# Crystals that contain mercury: volume per atom, transverse speed of sound and formation energy

This table collects calculated volume per atom, transverse speed of sound and formation energy for 14 crystals that contain mercury. The calculations were carried out in UPET 0.3.1 with PET-OMAD-S.

| crystal | structure | volume per atom (Å³) | transverse speed of sound (km/s) | formation energy (eV/atom) |
|---|---|---|---|---|
| HgTe | wurtzite | 34.608 | 1.13 | −0.1342 |
| HgS | wurtzite | 25.317 | 1.32 | −0.1897 |
| HgS | zinc blende | 25.329 | 1.35 | −0.1886 |
| Mg2Cd2HgTe5 | R3m | 33.945 | 1.40 | −0.5050 |
| Ba2Hg | I4/mmm | 42.478 | 1.42 | −0.3837 |
| Cd3Hg3SeS5 | P3m1 | 25.582 | 1.50 | −0.3995 |
| ZnCdHgTe3 | Cm | 32.136 | 1.54 | −0.2990 |
| Zn2CdHg5Se4S4 | Amm2 | 25.182 | 1.56 | −0.3658 |
| ZnHgSe2 | P3m1 | 25.433 | 1.66 | −0.4068 |
| MgHgS2 | P3m1 | 23.875 | 1.72 | −0.7996 |
| Zn2HgTeSe2 | P3m1 | 26.267 | 1.75 | −0.4199 |
| Zn4HgTe5 | R3m | 29.274 | 1.76 | −0.3371 |
| Mg2Zn3Hg3S8 | P3m1 | 22.246 | 1.93 | −0.7090 |
| ZnIn4HgS8 | F-43m | 22.077 | 2.06 | −0.5799 |

Crystals whose transverse speed of sound is higher mostly turn out to have a lower formation energy. Zn4HgTe5 goes against this. Its transverse speed of sound is higher than that of Mg2Cd2HgTe5 (1.76 km/s against 1.40 km/s), yet its formation energy is higher (−0.3371 eV/atom against −0.5050 eV/atom). Looking at the transverse speed of sound, the two ends of the range are ZnIn4HgS8 at 2.06 km/s and HgTe at 1.13 km/s.